## The distance to the site's neighbours and change in volume per atom of point defects in crystals that contain silicon

Using PET-OMat-S in UPET, I worked out the distance to the site's neighbours and change in volume per atom for 7 point defects in crystals that contain silicon, and these calculated values make up the table below.

| crystal | crystal structure | defect | mean distance to neighbours (Å) | change in volume (%) |
|---|---|---|---|---|
| SiC | P6_3mc | 5.56% P | 1.827 | -0.73 |
| TaSiC2 | P3m1 | Ti-doped, +1.5% biaxial strain in the (0001) plane, cell of 32 atoms | 2.072 | -0.45 |
| Si9GeC2 | Pm | P-doped, cell of 24 atoms | 2.096 | 1.67 |
| Si5Ge7 | C2 | 10% Ga | 2.443 | 0.88 |
| Cr3Si | Pm-3n | 25% Ga | 2.568 | 1.71 |
| TiSi2 | Cmcm | 10% W | 2.681 | -0.27 |
| W3Si5Ge | Cm | In-doped, cell of 27 atoms | 2.740 | 2.48 |

Looking at the change in volume per atom, the two ends of the range are In-doped W3Si5Ge at 2.48 % and SiC with 5.56% P at -0.73 %. In most cases a larger distance to the site's neighbours goes with a larger change in volume per atom. TiSi2 with 10% W goes against this. Its distance to the site's neighbours is larger than that of P-doped Si9GeC2 (2.681 Å against 2.096 Å), yet its change in volume per atom is smaller (-0.27 % against 1.67 %). If the table is split into the 3 crystals that contain germanium and the remainder, the mean change in volume per atom is 1.68 % for the first group and 0.06 % for the second.